**Calculated formation energy, volume per atom and density of crystals that contain germanium**

The calculations used PBE as implemented in VASP. They were carried out for 8 crystals that contain germanium. The table gives the resulting formation energy, volume per atom and density. The mean atomic mass depends only on the formula. It is not an output of the calculations.

| crystal | structure | mean atomic mass (u) | formation energy (eV/atom) | volume per atom (Å³) | density (g/cm³) |
|---|---|---|---|---|---|
| Al8SiGe2C3 | Cm | 30 | 0.1179 | 16.229 | 3.1 |
| MgGeO2 | Cmc2_1 | 32 | -1.7190 | 12.381 | 4.3 |
| Ti2V2Si3Ge | Pmmm | 44 | -0.3684 | 14.233 | 5.2 |
| Ge7Sn2C3 | P3m1 | 65 | 0.6281 | 19.719 | 5.5 |
| Si4Ge5Pb | I-4m2 | 68 | 0.1225 | 23.830 | 4.8 |
| RuGe | zinc blende | 87 | 0.5379 | 20.766 | 6.9 |
| Ru4Ge3Sn | R3 | 93 | -0.1643 | 15.428 | 10.0 |
| Pd2Ge | Pnma | 95 | -0.5107 | 15.577 | 10.1 |

Crystals with a higher formation energy mostly have a larger volume per atom as well. An exception appears with Ge7Sn2C3 and Si4Ge5Pb. With 0.6281 eV/atom, Ge7Sn2C3 has the higher formation energy, while Si4Ge5Pb has 0.1225 eV/atom. The volume per atom of Ge7Sn2C3, 19.719 Å³, is smaller than the 23.830 Å³ of Si4Ge5Pb. No crystal in the table exceeds the volume per atom of Si4Ge5Pb, which is 23.830 Å³. None falls below that of MgGeO2, which is 12.381 Å³.